For 16 crystals that contain aluminium, the table gives the minimum direct gaps. These values come from calculations with PBE, carried out in FLEUR. The geometry of each crystal comes from an earlier relaxation with PBEsol. The mean atomic mass in the table is taken from the formula rather than from the calculations.

\begin{tabular}{lrrr}
\hline
crystal & structure & mean atomic mass (u) & minimum direct gap (eV) \\
\hline
AlB3P4 & P-43m & 23 & 0.91 \\
YAl7N8 & P4/mmm & 24 & 0.42 \\
ScAlN2 & P4/mmm & 25 & 0.69 \\
ScAlN2 & R3m & 25 & 3.20 \\
AlCuO2 & R-3m & 31 & 2.59 \\
Sc3AlInN5 & I4mm & 35 & 0.37 \\
AlGa2N3 & C2/c & 35 & 1.54 \\
AlGa2InO6 & P-3m1 & 38 & 2.32 \\
Y2AlN3 & P-3m1 & 41 & 1.46 \\
AlGa3P4 & P-4m2 & 45 & 1.62 \\
Al4SbAs2P & Pm & 51 & 0.70 \\
Al4Sb2AsP & Pmm2 & 57 & 0.66 \\
Al3InSbAs3 & Cm & 68 & 0.92 \\
AlInSbP & Pmm2 & 74 & 0.32 \\
GaAlSb2 & P-4m2 & 85 & 0.55 \\
Al3InSb4 & P-43m & 85 & 0.99 \\
\hline
\end{tabular}

The largest minimum direct gap in the table belongs to ScAlN2 (R3m), at 3.20 eV, and the smallest to AlInSbP, at 0.32 eV. Between the minimum direct gap and the mean atomic mass there is no clear relation in this table. AlB3P4 and Al3InSbAs3 have nearly the same minimum direct gap, 0.91 eV and 0.92 eV, yet their mean atomic masses differ clearly: 23 u against 68 u.